The band gap, electron affinity and ionisation energy of 10 films that contain silicon have been calculated with PW91, using SIESTA. The results are collected in the following table. All calculations were performed on structures previously relaxed with PBEsol.

| crystal | crystal structure | film | band gap (eV) | electron affinity (eV) | ionisation energy (eV) |
|---|---|---|---|---|---|
| SnSiO4(110) | C222_1 | 10.2 Å | 2.47 | 5.894 | 8.4 |
| SiGeO4(001) | P2_1 | 14.1 Å | 2.69 | 5.308 | 8.0 |
| In2Si2O7(110) | C2/m | 15.6 Å | 2.31 | 4.936 | 7.2 |
| SiO2(0001) | P3_221 | 7.3 Å | 3.72 | 4.855 | 8.6 |
| Si4AsN3O2(110) | – | 9 Å, As at the surface | 0.87 | 4.580 | 5.5 |
| Si3C(100) | Pmn2_1 | 10.0 Å | 0.49 | 4.291 | 4.8 |
| LaTaSi2O8(100) | I-4m2 | 10.3 Å | 2.99 | 3.921 | 6.9 |
| TiSiN2O(010) | Cc | 11.6 Å | 1.81 | 3.229 | 5.0 |
| SiGe(100) | I-4m2 | 3.9 Å, H-capped | 2.05 | 2.907 | 5.0 |
| AlInSi2O7(001) | – | 9 Å, In at the surface | 2.19 | 2.788 | 5.0 |

Where the ionisation energy is higher, the band gap is mostly larger too. This tendency is not followed by SnSiO4(110) and LaTaSi2O8(100). Although SnSiO4(110) has the higher ionisation energy (8.4 eV, compared with 6.9 eV for LaTaSi2O8(100)), its band gap of 2.47 eV is smaller than the 2.99 eV of LaTaSi2O8(100). A deviation of the same kind is observed for Si4AsN3O2(110) relative to SiGe(100). The ionisation energy of Si4AsN3O2(110) is higher, at 5.5 eV against 5.0 eV, but a smaller band gap is obtained for it (0.87 eV against 2.05 eV).